Mean nearest-neighbour distance, elastic constant C11, transverse speed of sound and lattice parameter c across a set of crystals of space group I-42d that contain antimony

The table below lists the mean nearest-neighbour distance, elastic constant C11, transverse speed of sound and lattice parameter c of 11 crystals of space group I-42d that contain antimony. All values were calculated with PET-OMAD-S in UPET.

| crystal | mean nearest-neighbour distance (Å) | C11 (GPa) | transverse speed of sound (km/s) | c (Å) |
|---|---|---|---|---|
| BSi2Sb | 2.173 | 156.1 | 3.6 | 10.247 |
| Ga2SbP | 2.435 | 97.4 | 2.7 | 11.408 |
| ZnSiSb2 | 2.595 | 79.0 | 2.4 | 11.906 |
| GaAlSb2 | 2.651 | 73.4 | 2.4 | 12.263 |
| CuSbN2 | 2.041 | 154.2 | 2.3 | 9.455 |
| InAlSb2 | 2.706 | 67.1 | 2.2 | 12.626 |
| BeSnSb2 | 2.532 | 74.5 | 2.1 | 12.101 |
| ZnGeSb2 | 2.622 | 70.7 | 2.1 | 12.131 |
| GaInSb2 | 2.695 | 63.7 | 2.0 | 12.561 |
| CdSnSb2 | 2.804 | 64.2 | 1.9 | 12.920 |
| ZnSnSb2 | 2.672 | 60.0 | 1.9 | 12.607 |

The elastic constant C11 spans a range from 60.0 GPa for ZnSnSb2 up to 156.1 GPa for BSi2Sb. These are the lowest and highest values in the table. As a rule, crystals with a higher elastic constant C11 have a smaller lattice parameter c, though the rule does not hold in every case. InAlSb2 does not follow this pattern. Its elastic constant C11 of 67.1 GPa is higher than the 63.7 GPa of GaInSb2, yet its lattice parameter c, 12.626 Å, is larger than that of GaInSb2 (12.561 Å). Likewise, CdSnSb2 and ZnSnSb2 do not fit the tendency. The elastic constant C11 of CdSnSb2 (64.2 GPa) is higher than that of ZnSnSb2 (60.0 GPa), while the lattice parameter c of CdSnSb2 (12.920 Å) is larger than the lattice parameter c of ZnSnSb2 (12.607 Å). A simple series shows a clear trend. In ZnSiSb2 79.0 GPa, ZnGeSb2 70.7 GPa, ZnSnSb2 60.0 GPa, one element is replaced by the next one down its group, and each replacement lowers the elastic constant C11.